## Computed band gaps for crystals that contain sodium

For 14 crystals that contain sodium, the band gaps were calculated with r2SCAN in VASP 6.6.1 and are given in the table. The structures were not relaxed with the method used here but with PBEsol. Unlike the other columns, the mean atomic mass is not calculated but taken from the formula.

```
crystal              mean atomic mass (u)  band gap (eV)
NaLiN2O6 (R-3)                       15.4          3.539
NaLiTa2O6 (R32)                      48.8          3.476
NaO3F (P2_13)                        18.0          3.278
Na5YSe2S2 (P2_1)                     42.6          3.200
Na2S (antifluorite)                  26.0          3.129
Na2O (antifluorite)                  20.7          2.587
NaSnN (P6_3mc)                       51.9          1.520
Na2ZnPbO4 (C222_1)                   47.8          1.192
KNa2AuO (P4/mmm)                     59.6          0.848
Na3AsSe4 (P-42_1c)                   57.5          0.743
NaTa2O6 (Fd-3m)                      53.4          0.000
Na3Bi2 (C2/c)                        97.4          0.000
Na2OsBr3Cl3 (Fmm2)                   64.7          0.000
Cs2NaNiF6 (Fm-3m)                    46.1          0.000
```

As a tendency, the mean atomic mass and the band gap move in opposite directions. Compared with Na2O, NaLiTa2O6 goes against the tendency. Its mean atomic mass is higher (48.8 u against 20.7 u), but its band gap is larger (3.476 eV against 2.587 eV).